**Calculated mean nearest-neighbour distance and minimum direct gap for crystals that contain nitrogen**

Below are mean nearest-neighbour distance and minimum direct gap of 9 crystals that contain nitrogen. All values were calculated in VASP with r2SCAN.

\begin{tabular}{lrrr}
\hline
crystal & structure & mean nearest-neighbour distance (Å) & minimum direct gap (eV) \\
\hline
Sc5InN6 & Cmmm & 2.2409 & 0.91 \\
GaInB2N4 & P-42m & 1.7503 & 2.29 \\
H4BrN & P-43m & 1.2676 & 4.86 \\
Sc3GaN4 & P4/mmm & 2.1719 & 0.64 \\
LaSc2AlN4 & I-4m2 & 2.1651 & 0.19 \\
In2B3P2N3 & Cm & 1.7601 & 1.06 \\
YSc2AlN4 & Pmmm & 2.1823 & 0.75 \\
Hf3SiGe2N8 & Pm & 1.8695 & 2.52 \\
Ga3AsN4 & P3m1 & 1.9554 & 0.67 \\
\hline
\end{tabular}

The minimum direct gap is largest for H4BrN (4.86 eV) and smallest for LaSc2AlN4 (0.19 eV). Crystals with a larger mean nearest-neighbour distance mostly have a smaller minimum direct gap. Sc5InN6 is an exception: its mean nearest-neighbour distance is larger than that of LaSc2AlN4 (2.2409 Å against 2.1651 Å), yet its minimum direct gap is larger (0.91 eV against 0.19 eV). The 4 crystals that contain scandium have a mean minimum direct gap of 0.62 eV, the others one of 2.28 eV.